### Calculated values of effective electron mass and minimum direct gap across crystals of three elements

Below we give the effective electron mass and minimum direct gap for 8 crystals of three elements, as calculated with rSCAN in VASP. Before computing these values, we optimize the structures with r2SCAN+D3(BJ). Unlike the other columns, the mean atomic mass is not a calculated result. It follows from the formula alone.

```
crystal	structure	electron mass (mₑ)	minimum direct gap (eV)	mean atomic mass (u)
NbCl3O	P4_2/mnm	1.1	2.752	43.1
Hf2TiS6	C2/m	0.7	0.787	66.4
Hf2SnS6	C2/m	0.6	1.704	74.2
Hf3Se5S	R3	0.5	1.562	106.9
MgSn5O6	Pm	0.5	2.124	59.5
Sb4Se3S3	P2_1/m	0.3	1.181	82.0
Bi6Te7Se2	C2/m	0.1	0.728	153.7
Sb6Te7Se2	C2/m	0.1	0.327	118.8
```

- The minimum direct gap ranges from 0.327 eV for Sb6Te7Se2 to 2.752 eV for NbCl3O.
- The minimum direct gap and the mean atomic mass run in opposite directions: where the minimum direct gap is larger, the mean atomic mass is usually lower.
- Hf3Se5S and Hf2TiS6 illustrate a departure: the minimum direct gap is 1.562 eV for Hf3Se5S and 0.787 eV for Hf2TiS6, but the mean atomic mass of Hf3Se5S (106.9 u) is higher than that of Hf2TiS6 (66.4 u).
- Averaged over the 4 crystals that contain selenium, the minimum direct gap is 0.950 eV. The other crystals give a mean of 1.842 eV.